## Calculated mean nearest-neighbour distance, ionisation energy and electron affinity of films with (110) faces that contain nitrogen

Below are 12 films with (110) faces that contain nitrogen. Their mean nearest-neighbour distance, ionisation energy and electron affinity were computed at the r2SCAN level with the unnamed plane-wave code.

```
crystal        crystal structure                    film  mean nearest-neighbour distance (Å)  ionisation energy (eV)  electron affinity (eV)
ScInN2(110)               P4/mmm                   6.8 Å                                2.238                     3.8                     3.7
YScInN3(110)                I4mm                   4.7 Å                                2.220                     3.6                     2.7
YSc2N3(110)               I4/mmm                   6.9 Å                                2.218                     3.3                     2.7
Sc4InN5(110)              I4/mmm                   9.1 Å                                2.197                     3.9                     2.7
NbN(110)                  I4_1md                   9.3 Å                                2.149                     3.0                     2.5
Sc3In2N5(110)               C2/m                   9.1 Å                                2.119                     4.1                     3.1
GaAlN2(110)                    –  8 Å, Al at the surface                                2.039                     4.4                     3.0
ScN(110)             zinc blende                   5.1 Å                                2.036                     3.6                     2.1
Ga3AsN2(110)              Cmc2_1                  10.3 Å                                2.012                     5.6                     4.1
AlN(110)             zinc blende                   6.2 Å                                1.817                     5.9                     2.9
BN(110)              zinc blende                   7.6 Å                                1.510                     6.8                     3.8
ZnCN2(110)                 I-42d                  12.4 Å                                1.398                     6.3                     2.8
```

Next we compare the mean nearest-neighbour distance with the ionisation energy. Crystals with a larger mean nearest-neighbour distance mostly have a lower ionisation energy. An exception to the trend: ScInN2(110) has a larger mean nearest-neighbour distance than NbN(110) (2.238 Å against 2.149 Å), but a higher ionisation energy (3.8 eV against 3.0 eV). For ScN(110) and Ga3AsN2(110), the mean nearest-neighbour distance is almost the same, at 2.036 Å and 2.012 Å. The ionisation energy is clearly different. It is 3.6 eV for ScN(110) and 5.6 eV for Ga3AsN2(110). Of all the crystals, BN(110) has the highest ionisation energy, with 6.8 eV. At the other end stands NbN(110), with 3.0 eV.